Listed below are the maximum atomic spin moment, maximum shift of a host atom and outward shift of the neighbours of 14 point defects in crystals that contain caesium. All values were calculated with PBE in GPAW 26.7.0.

```
crystal,crystal structure,defect,max. spin moment of an atom (μB),max. shift of a host atom (Å),mean outward shift of neighbours (Å)
CsI,CsCl type,"I vacancy, cell of 31 atoms",0.00,0.033,0.01
CsK3Cl4,Pm-3m,"Cl vacancy (next to 6 K), cell of 31 atoms",0.01,0.082,0.08
CsH,CsCl type,"H vacancy, cell of 31 atoms",0.01,0.059,0.06
CsRbZrCl6,F-43m,"Rb vacancy, cell of 35 atoms",0.02,0.097,0.09
Cs2HfI6,Fm-3m,"Cs vacancy, cell of 35 atoms",0.02,0.039,0.04
CsRbI2,R-3m,"Rb vacancy, cell of 27 atoms",0.05,0.276,0.26
Cs3SbAsI9,P3m1,"Cs vacancy (site 1 of 3), cell of 27 atoms",0.08,0.200,0.01
Cs2Na2TeS,P4mm,"Cs vacancy (14-fold site), cell of 23 atoms",0.08,0.256,-0.05
CsCdF3,cubic perovskite,"Cd vacancy, cell of 34 atoms",0.08,0.286,0.28
CsAlBr4,Pnma,"Br vacancy (site 2 of 3), cell of 23 atoms",0.22,0.951,-0.16
CsAuBr3,I4/mmm,"Au vacancy (4-fold site), cell of 29 atoms",0.23,0.550,0.42
CsKTeCl6,F-43m,"Cl vacancy, cell of 35 atoms",0.30,0.501,-0.31
CsHF2,I4/mcm,"H vacancy, cell of 31 atoms",0.37,0.143,-0.14
Cs2PdCl4,P4/mmm,"Cl vacancy, cell of 27 atoms",0.61,0.312,0.19
```

Crystals with a larger maximum shift of a host atom tend to have a larger maximum atomic spin moment. One exception is the Cd vacancy in CsCdF3, whose maximum shift of a host atom (0.286 Å) is larger than that of the H vacancy in CsHF2 (0.143 Å) while its maximum atomic spin moment (0.08 μB) is smaller than that of the H vacancy in CsHF2 (0.37 μB). The same holds for the Br vacancy in CsAlBr4 and the Cl vacancy in Cs2PdCl4: although the maximum shift of a host atom of the Br vacancy in CsAlBr4 (0.951 Å) is larger than that of the Cl vacancy in Cs2PdCl4 (0.312 Å), the maximum atomic spin moment of the Br vacancy in CsAlBr4 (0.22 μB) is smaller than that of the Cl vacancy in Cs2PdCl4 (0.61 μB). The 4 crystals that contain iodine have a mean maximum atomic spin moment of 0.04 μB, the others one of 0.19 μB. The maximum atomic spin moment is largest for the Cl vacancy in Cs2PdCl4 (0.61 μB) and smallest for the I vacancy in CsI (0.00 μB).